For 13 crystals of two elements, the table gives the maximum atomic spin moment and density of states near the Fermi level. These are calculated values, obtained with WC in FLEUR. The crystal structures were relaxed beforehand with PBE, a different method from the one used for the values here. The mean atomic mass is not a calculated result. It follows directly from the chemical formula.

| crystal | structure | mean atomic mass (u) | max. spin moment of an atom (μB) | DOS within 0.2 eV of the Fermi level (states/eV per atom) |
|---|---|---|---|---|
| ZrCo2 | cubic Laves | 69.7 | 0.00 | 1.31 |
| RuH3 | R-3c | 26.0 | 0.00 | 0.54 |
| Ni7Pt | Fm-3m | 75.7 | 0.79 | 1.64 |
| CoCu3 | Fm-3m | 62.4 | 1.45 | 1.48 |
| Co5Ru3 | Pmm2 | 74.7 | 1.61 | 1.20 |
| Co5Cu3 | Pmm2 | 60.7 | 1.68 | 0.95 |
| CoAg | R-3m | 83.4 | 1.86 | 1.06 |
| FeRu | R-3m | 78.5 | 2.01 | 1.25 |
| Fe3Pt | Cu3Au type | 90.7 | 2.74 | 1.15 |
| FeNi7 | Fm-3m | 58.3 | 2.86 | 1.25 |
| Fe2Pt3 | I4/mmm | 139.4 | 2.97 | 0.69 |
| Fe3Pt2 | P4/mmm | 111.5 | 2.99 | 0.73 |
| Cr2Te3 | R-3 | 97.4 | 3.21 | 0.30 |

- As a rough rule in this set, the higher the mean atomic mass, the larger the maximum atomic spin moment, with some pairs breaking the pattern.
- Ni7Pt runs against this trend. Its mean atomic mass is higher than that of FeNi7 (75.7 u against 58.3 u), yet its maximum atomic spin moment is smaller (0.79 μB against 2.86 μB).
- If you separate out the 5 crystals that contain iron, their mean maximum atomic spin moment comes to 2.71 μB. The remaining crystals have a mean of 1.32 μB.